We calculated the volume per atom, Poisson's ratio, density and elastic constant C11 of 9 crystals of space group R3m that contain carbon with MACE-MPA-0, using MACE, and collect the values below.

\begin{tabular}{lrrrr}
\hline
crystal & volume per atom (Å³) & Poisson's ratio & density (g/cm³) & C11 (GPa) \\
\hline
Si5Ge4C & 19.6 & 0.2942 & 3.760 & 133.69 \\
LaYCO & 17.2 & 0.2742 & 6.191 & 222.11 \\
HfVSiC & 13.7 & 0.3094 & 8.153 & 245.34 \\
HfNbSiC & 15.0 & 0.3188 & 8.636 & 269.46 \\
HfTaSiC & 14.7 & 0.3308 & 11.265 & 290.32 \\
MoSiC2 & 11.7 & 0.2833 & 5.264 & 290.97 \\
Ti5AlRuC3 & 12.7 & 0.2860 & 5.282 & 340.08 \\
VSi4C5 & 10.8 & 0.2653 & 3.437 & 369.13 \\
TiSi4C5 & 11.1 & 0.2595 & 3.288 & 379.21 \\
\hline
\end{tabular}

Of all entries, HfTaSiC has the highest Poisson's ratio, 0.3308, and TiSi4C5 the lowest, 0.2595. In most pairs of crystals, the one with the higher Poisson's ratio also has the higher density. Si5Ge4C and LaYCO go against this tendency. Si5Ge4C has the higher Poisson's ratio (0.2942 against 0.2742), yet its density, 3.760 g/cm³, is lower than that of LaYCO, 6.191 g/cm³. Along HfVSiC 0.3094, HfNbSiC 0.3188, HfTaSiC 0.3308, where a single element moves down its group, the Poisson's ratio rises steadily. The mean Poisson's ratio is 0.3197 for the 3 crystals that contain hafnium and 0.2771 for the remaining ones.